Calculations with PBE+rVV10L in VASP 6.6.1 provided the band gaps of the 10 crystals that contain germanium in the table. The mean atomic mass in the table is determined by the composition alone and is not an output of the calculations.

```
crystal            mean atomic mass (u)  band gap (eV)
Si2GeSnO8 (Cmm2)                     31            2.2
Si5Ge (P3m1)                         36            0.5
GeP3 (R-3m)                          41            0.0
Si5Ge3 (P3m1)                        45            0.2
SiGe (Ama2)                          50            0.4
ScGe2SbSe5 (P3m1)                    79            0.6
Hf2NbWGe8 (Pmmm)                    101            0.0
GeSb2Te2Se2 (R3m)                   104            0.0
GaGe2SbTe5 (P3m1)                   108            0.0
WGe2 (I4/mmm)                       110            0.0
```

Averaged over the 4 crystals that contain silicon, the band gap is 0.8 eV, while the other crystals give a mean of 0.1 eV. In general, the band gap is smaller where the mean atomic mass is higher. Compared with GeP3, ScGe2SbSe5 has a higher mean atomic mass (79 u against 41 u) and nevertheless a larger band gap (0.6 eV against 0.0 eV).